Gap between filled and empty levels and maximum atomic spin moment of point defects in crystals that contain aluminium

Listed are 8 point defects in crystals that contain aluminium and their gap between filled and empty levels and maximum atomic spin moment. The calculations used r2SCAN and were carried out in VASP.

```
crystal    crystal structure                                     defect  gap between filled and empty levels (eV)  max. spin moment of an atom (μB)
Al2GaAsP2              I-4m2                                     10% Pb                                      0.25                              0.11
GaAlN2                  P3m1                 Fe-doped, cell of 32 atoms                                      1.50                              3.90
Al2O3                   R-3c                 Ni-doped, cell of 70 atoms                                      0.38                              2.00
AlGa2N3                   Cm  N vacancy (site 3 of 6), cell of 35 atoms                                      0.00                              0.20
Al5In3N8                  Pm  N vacancy (site 3 of 8), cell of 31 atoms                                      0.00                              0.09
Y3Sc2AlN6               P3m1                                    5.56% C                                      0.00                              0.30
YSc3Al2N6                 Cm                                    5.56% C                                      0.86                              0.35
ZnAlInSe4                I-4                 Cl-doped, cell of 35 atoms                                      0.39                              0.28
```

As a rule here, the maximum atomic spin moment is larger in crystals whose gap between filled and empty levels is larger. Compare Al2GaAsP2 with 10% Pb with Y3Sc2AlN6 with 5.56% C. With 0.25 eV against 0.00 eV, Al2GaAsP2 with 10% Pb has the larger gap between filled and empty levels. Its maximum atomic spin moment, however, is smaller, at 0.11 μB against 0.30 μB.